Films that contain arsenic: calculated mean nearest-neighbour distance and surface energy

For 12 films that contain arsenic we calculated the mean nearest-neighbour distance and surface energy with SevenNet-l3i5, using SevenNet. The results are collected in the table below.

| crystal | crystal structure | film | mean nearest-neighbour distance (Å) | surface energy (J/m²) |
|---|---|---|---|---|
| YAs(001) | rock salt | 23.0 Å | 2.8916 | 0.63 |
| Sr3As4(010) | Fdd2 | 8.9 Å | 2.7814 | 0.43 |
| Al2In3Sb3As2(100) | Imm2 | 4.4 Å | 2.6486 | 0.35 |
| FeAgAs(001) | P4/nmm | 12.2 Å | 2.5270 | 0.36 |
| Ga2In3As5(100) | Imm2 | 4.2 Å | 2.5244 | 0.39 |
| Ga3In2As5(11-20) | R3m | 6.3 Å | 2.5072 | 0.48 |
| AlGaInAs3(11-20) | P3m1 | 8.3 Å | 2.4968 | 0.50 |
| SrZnAsF(100) | P4/nmm | 4.1 Å | 2.4464 | 0.49 |
| CoAuAs2(11-20) | P-3m1 | 7.7 Å | 2.4106 | 0.80 |
| Ga3InAs2P2(010) | Cm | 6.0 Å | 2.4104 | 0.62 |
| FeAsSe(010) | P2_1/c | 14.5 Å | 2.3280 | 0.87 |
| CrFeAs2(010) | Pmc2_1 | 6.0 Å | 2.2848 | 1.90 |

The table shows an inverse tendency between mean nearest-neighbour distance and surface energy. A larger mean nearest-neighbour distance mostly comes with a lower surface energy. A counterexample: YAs(001) (mean nearest-neighbour distance 2.8916 Å, surface energy 0.63 J/m²) and Ga2In3As5(100) (mean nearest-neighbour distance 2.5244 Å, surface energy 0.39 J/m²). The mean nearest-neighbour distance of YAs(001) is larger, yet its surface energy is higher.